### Ionisation energy and band gap for a set of films that contain aluminium

Here are 8 films that contain aluminium with their ionisation energy and band gap. None of these numbers were measured. They come from r2SCAN calculations run in the unnamed code.

| crystal | crystal structure | film | ionisation energy (eV) | band gap (eV) |
|---|---|---|---|---|
| Sc5AlN6(100) | C2/m | 6.6 Å | 3.369 | 0.9 |
| Sc3AlN4(11-20) | R-3m | 4.6 Å | 3.467 | 0.3 |
| YSc3Al2In3N9(010) | – | 7 Å, Al at the surface | 4.797 | 1.2 |
| AlGa2In2P5(010) | Cm | 6.0 Å | 5.604 | 0.8 |
| Al2In2S5O(100) | C2 | 9.1 Å | 5.789 | 1.3 |
| AlN(10-10) | wurtzite | 10.8 Å | 5.803 | 3.2 |
| KAlBrF3(100) | – | 7 Å, Br at the surface | 7.205 | 5.1 |
| KAlF4(100) | – | 7 Å, F at the surface | 9.501 | 7.5 |

In most cases, the crystal with the larger band gap also has the higher ionisation energy. Sc5AlN6(100) and Sc3AlN4(11-20) go against the trend. The band gap is 0.9 eV for Sc5AlN6(100) and 0.3 eV for Sc3AlN4(11-20). But the ionisation energy is 3.369 eV for Sc5AlN6(100) and 3.467 eV for Sc3AlN4(11-20), so it is lower for Sc5AlN6(100).

Split the table in two. The 3 crystals that contain scandium average 0.8 eV in band gap, the rest 3.6 eV. At the top for band gap stands KAlF4(100), with 7.5 eV. At the bottom stands Sc3AlN4(11-20), with 0.3 eV.